### Calculated band gaps for crystals of space group P1

The values below were calculated, not measured. They cover band gaps for 9 crystals of space group P1 and were obtained with PBEsol in Quantum ESPRESSO 7.5. The mean atomic mass was derived from the formula alone.

```
crystal	band gap (eV)	mean atomic mass (u)
CdHg5Te6	0.3	156.7
TaNbSb2	0.0	129.3
CdGeAsP	0.0	72.7
Al3Ga4As7	1.0	63.2
Fe4SbAs3S4	0.7	58.2
Mg3ZnSi4P8	1.5	31.2
Al5Ga3C2O8	3.4	27.6
Li3AgC2O6	2.5	20.7
BPO4	5.5	17.6
```

The 3 crystals that contain oxygen had a mean band gap of 3.8 eV, the others one of 0.6 eV. On the whole, a higher mean atomic mass went with a smaller band gap in this table. Against this tendency, CdHg5Te6 had a higher mean atomic mass than CdGeAsP (156.7 u and 72.7 u) but a larger band gap (0.3 eV and 0.0 eV).